### Density, shear modulus, lattice parameter c and bulk modulus across crystals of space group Cc that contain nitrogen

Below are 6 crystals of space group Cc that contain nitrogen with their density, shear modulus, lattice parameter c and bulk modulus, all computed at the PBE level using the unnamed code.

```
crystal   density (g/cm³)  shear modulus (GPa)  c (Å)  bulk modulus (GPa)
YGaInN3               5.8                 47.7   5.48               129.6
YScAlN3               4.0                 52.7   5.06               140.6
ScAlInN3              4.7                 62.7   5.34               148.4
YAlGaN3               4.8                 66.3   5.22               154.7
ZrTiN2O               5.2                 85.7   5.75               185.4
Ge2SiN4               5.0                113.5   5.84               205.3
```

Broadly, a larger lattice parameter c goes with a higher density in this set. Compare Ge2SiN4 and YGaInN3: Ge2SiN4 has the larger lattice parameter c, 5.84 Å against 5.48 Å, yet its density of 5.0 g/cm³ is lower than the 5.8 g/cm³ found for YGaInN3. For the 3 crystals that contain aluminium, the mean density is 4.5 g/cm³, compared with 5.3 g/cm³ for all other entries. In this set, the density is highest for YGaInN3 (5.8 g/cm³) and lowest for YScAlN3 (4.0 g/cm³).

Because PBE usually gives slightly larger volumes than measured, the densities here are likely slightly too low.